We ran vdW-DF-cx calculations in SIESTA 5.4.2 for 14 films with (100) faces. The table gives the resulting density of states near the Fermi level and work function for each of them. Before these calculations, all structures had been relaxed with PBEsol.

```
crystal         crystal structure                     film  DOS within 0.2 eV of the Fermi level (states/eV per atom)  work function (eV)
W2SeO3(100)                     –  10 Å, Se at the surface                                                       0.50                 4.1
HfTiSi2(100)               Pmn2_1                    7.4 Å                                                       0.58                 3.6
BaSr2Si3(100)                   –   7 Å, Sr at the surface                                                       0.69                 2.5
VReSi4(100)                     –   8 Å, Si at the surface                                                       0.66                 4.5
FeNi(100)                  P4/nmm                    4.9 Å                                                       1.37                 4.1
VReSi2Sn2(100)                  –   8 Å, Sn at the surface                                                       0.66                 4.6
CoCu(100)                    C2/m                   10.1 Å                                                       0.96                 4.9
TiTaSi4(100)                 Amm2                    7.1 Å                                                       0.45                 4.5
PtSi(100)                    Pnma                   11.2 Å                                                       0.27                 5.0
Al2Ni(100)                   Immm                    4.7 Å                                                       0.38                 4.3
BiAs(100)                    C2/m                    7.2 Å                                                       0.21                 4.3
BaSrSi4(100)                I-4m2                    6.7 Å                                                       0.40                 2.8
BaCa2Si3(100)                   –   7 Å, Ca at the surface                                                       0.56                 2.8
PdF2(100)                P4_2/mnm                    4.8 Å                                                       0.89                 6.5
```

At the top of the range, the work function of PdF2(100) is largest, at 6.5 eV. At the bottom sits BaSr2Si3(100), with 2.5 eV. There is no clear link between the density of states near the Fermi level and the work function in these results. The 3 crystals that contain barium have a mean work function of 2.7 eV, compared with 4.6 eV for the rest.